### The density, lattice parameter a and formation energy of crystals of space group C222 from calculation

The calculations used SevenNet-0+D3(BJ) as implemented in SevenNet 0.13.0. They were carried out for 10 crystals of space group C222. The table gives the resulting density, lattice parameter a and formation energy. The mean atomic mass is not a result of the calculations. It follows from the formula.

```
crystal    density (g/cm³)  a (Å)  formation energy (eV/atom)  mean atomic mass (u)
Ti2SiO6               2.28   5.63                       −2.93                  24.4
Zr2HfTiO8             5.40   5.61                       −3.34                  44.7
ZrHfTi2O8             5.26   5.54                       −3.26                  41.1
ZrHfGe2O8             5.94   5.49                       −2.51                  45.2
MgZn2S3               3.40   5.46                       −1.07                  41.9
ZrHfSi2O8             5.40   5.32                       −2.91                  37.8
Si2SnO6               3.07   5.21                       −2.34                  30.1
TiSi2O6               2.33   5.15                       −2.89                  22.2
Si2GeO6               2.82   5.14                       −2.44                  25.0
Si2CO6                2.58   4.92                       −2.16                  18.2
```

Crystals with a larger lattice parameter a mostly have a lower formation energy. MgZn2S3 does not fit this pattern when set beside TiSi2O6. Its lattice parameter a is larger, 5.46 Å against 5.15 Å. Its formation energy is higher, −1.07 eV/atom against −2.89 eV/atom. ZrHfGe2O8 and ZrHfSi2O8 likewise contradict the tendency. Of the two, ZrHfGe2O8 has the larger lattice parameter a (5.49 Å versus 5.32 Å). The formation energy of ZrHfGe2O8 (−2.51 eV/atom) is still higher than that of ZrHfSi2O8 (−2.91 eV/atom). Taken together, the 6 crystals that contain silicon average 5.23 Å in lattice parameter a. The remaining crystals average 5.53 Å.